## Computed density and volume per atom of crystals that contain boron

The table lists 7 crystals that contain boron with their density and volume per atom. We calculated these values with RPBE, using ABINIT. The mean atomic mass is not a computed result. It follows directly from the chemical formula.

```json
[
  {"crystal": "TiB2", "structure": "P6/mmm", "density (g/cm³)": 4.41, "mean atomic mass (u)": 23.16, "volume per atom (Å³)": 8.73},
  {"crystal": "YB12", "structure": "Fm-3m", "density (g/cm³)": 3.44, "mean atomic mass (u)": 16.82, "volume per atom (Å³)": 8.13},
  {"crystal": "B2PN", "structure": "P3m1", "density (g/cm³)": 3.11, "mean atomic mass (u)": 16.65, "volume per atom (Å³)": 8.90},
  {"crystal": "HfB12", "structure": "Fm-3m", "density (g/cm³)": 5.07, "mean atomic mass (u)": 23.71, "volume per atom (Å³)": 7.77},
  {"crystal": "ZrB12", "structure": "Fm-3m", "density (g/cm³)": 3.61, "mean atomic mass (u)": 17.00, "volume per atom (Å³)": 7.82},
  {"crystal": "NbB2", "structure": "P6/mmm", "density (g/cm³)": 6.74, "mean atomic mass (u)": 38.18, "volume per atom (Å³)": 9.41},
  {"crystal": "ScB12", "structure": "Fm-3m", "density (g/cm³)": 2.84, "mean atomic mass (u)": 13.44, "volume per atom (Å³)": 7.85}
]
```

Every crystal holds the same rank in density as in mean atomic mass. The density spans from 2.84 g/cm³ for ScB12 to 6.74 g/cm³ for NbB2.